### Computed band gap and ionisation energy for films with (110) faces that contain silicon

For 6 films with (110) faces that contain silicon, the band gap and ionisation energy were calculated with PBEsol using VASP, and the results are collected below.

\begin{tabular}{lrrrr}
\hline
crystal & crystal structure & film & band gap (eV) & ionisation energy (eV) \\
\hline
SiC(110) & zinc blende & 15.4 Å, H-capped & 1.554 & 5.06 \\
Si2Ge(110) & C2/m & 11.1 Å, H-capped & 1.111 & 4.75 \\
SiGe3(110) & C2/m & 11.4 Å, H-capped & 0.945 & 4.47 \\
Si(110) & Ia-3 & 9.3 Å, H-capped & 0.374 & 4.45 \\
SiGe(110) & zinc blende & 13.7 Å, H-capped & 0.814 & 4.41 \\
HfNiSi(110) & half-Heusler & 4.0 Å & 0.237 & 3.98 \\
\hline
\end{tabular}

A larger band gap mostly goes with a higher ionisation energy, though not in every case. SiGe(110) runs against this trend: its band gap is larger than that of Si(110) (0.814 eV against 0.374 eV), yet its ionisation energy is lower (4.41 eV against 4.45 eV). SiC(110) has the largest band gap (1.554 eV) and HfNiSi(110) the smallest band gap (0.237 eV).